Point defects in crystals that contain molybdenum: change in volume per atom, distance to the site's neighbours and density of states near the Fermi level

For 6 point defects in crystals that contain molybdenum I calculated change in volume per atom, distance to the site's neighbours and density of states near the Fermi level with BEEF-vdW. The runs were done in VASP 6.6.1, and the results are in the table.

| crystal | crystal structure | defect | change in volume (%) | mean distance to neighbours (Å) | DOS within 0.4 eV of the Fermi level (states/eV per atom) |
|---|---|---|---|---|---|
| Mo3B2 | P4/mbm | Cr-doped, cell of 30 atoms | -1.2 | 2.59 | 0.565 |
| Mo | bcc | Ti-doped, cell of 32 atoms | -0.1 | 2.75 | 0.651 |
| TiNb2Mo3 | P4/mmm | Ta-doped, cell of 24 atoms | 0.0 | 2.79 | 1.096 |
| MoB2 | P6/mmm | 5.56% Nb | 0.3 | 2.43 | 0.493 |
| MoN | P6_3/mmc | Pb-doped, cell of 32 atoms | 3.9 | 2.42 | 0.488 |
| Mo2C | Pbcn | 12.5% Si | 4.1 | 2.34 | 0.635 |

There is an inverse tendency between distance to the site's neighbours and change in volume per atom. Where the distance to the site's neighbours is larger, the change in volume per atom is mostly smaller. Ta-doped TiNb2Mo3 goes against this: its distance to the site's neighbours is larger than that of Cr-doped Mo3B2 (2.79 Å against 2.59 Å), yet its change in volume per atom is larger (0.0 % against -1.2 %).